We calculated the bulk modulus, maximum zone-centre phonon frequency without LO shift and formation energy of 6 crystals that contain silicon with PW91, using VASP, and collect the results in the table below.

```
crystal     structure  bulk modulus (GPa)  max. phonon at Γ, no LO shift (cm⁻¹)  formation energy (eV/atom)
SiC       zinc blende               212.3                                774.39                     −0.2813
HfSiC2          P-4m2               166.9                                735.27                     −0.0381
Si6SnPb           R3m                64.8                                428.82                      0.2404
SiGe         wurtzite                74.0                                397.07                      0.0488
Si7Ge8Sn        P-4m2                70.2                                391.59                      0.0589
SiSn2Pb         P-4m2                38.8                                289.47                      0.2188
```

The highest bulk modulus in the table belongs to SiC (212.3 GPa) and the lowest bulk modulus to SiSn2Pb (38.8 GPa). In general, the bulk modulus decreases as the formation energy increases, so that a higher formation energy mostly goes with a lower bulk modulus. This trend is not without exceptions. Si6SnPb has a higher formation energy than SiSn2Pb (0.2404 eV/atom against 0.2188 eV/atom), yet its bulk modulus is higher (64.8 GPa against 38.8 GPa). For the 3 crystals that contain tin, we obtain a mean bulk modulus of 57.9 GPa, while the rest average 151.1 GPa.